### Band gaps of crystals that contain boron

Listed here are 18 crystals that contain boron with their band gaps. The values come from calculations with HSE06@PBE, run in GPAW. The geometries used here come from an earlier relaxation with LDA. Only the formula is needed for the mean atomic mass, which is therefore not a result of the calculations.

| crystal | structure | mean atomic mass (u) | band gap (eV) |
|---|---|---|---|
| BN | zinc blende | 12.41 | 5.889 |
| BAs | zinc blende | 42.87 | 1.815 |
| ZnAlBS4 | I-4 | 33.06 | 3.971 |
| In3BN4 | P3m1 | 51.41 | 1.219 |
| In7BAs2P6 | Pm | 71.89 | 0.859 |
| GaB2PN2 | P3m1 | 25.06 | 1.394 |
| B6Sb5P | P3m1 | 58.72 | 1.063 |
| B2PN | R3m | 16.65 | 0.982 |
| Al3BN4 | P3m1 | 18.47 | 5.910 |
| GaBSbAs | R3m | 69.30 | 1.145 |
| B3SbAs2 | Imm2 | 50.67 | 1.419 |
| GaInB2Sb2P2 | P3m1 | 63.95 | 0.883 |
| NbBO4 | I4_1/amd | 27.95 | 4.965 |
| Al5BPN5 | P3m1 | 20.56 | 2.362 |
| B3PN2 | Imm2 | 15.24 | 1.439 |
| BP | zinc blende | 20.89 | 1.952 |
| BN | wurtzite | 12.41 | 6.549 |
| BP | wurtzite | 20.89 | 1.587 |

Crystals with a higher mean atomic mass tend to have a smaller band gap. Against the trend, BAs combines a higher mean atomic mass than B2PN (42.87 u versus 16.65 u) with a larger band gap (1.815 eV versus 0.982 eV). Down one group of the periodic table, with only one element changed, the band gap falls at each step: BN (zinc blende) 5.889 eV, BP (zinc blende) 1.952 eV, BAs 1.815 eV. BN (wurtzite) shows the largest band gap in the table (6.549 eV), while In7BAs2P6 shows the smallest (0.859 eV).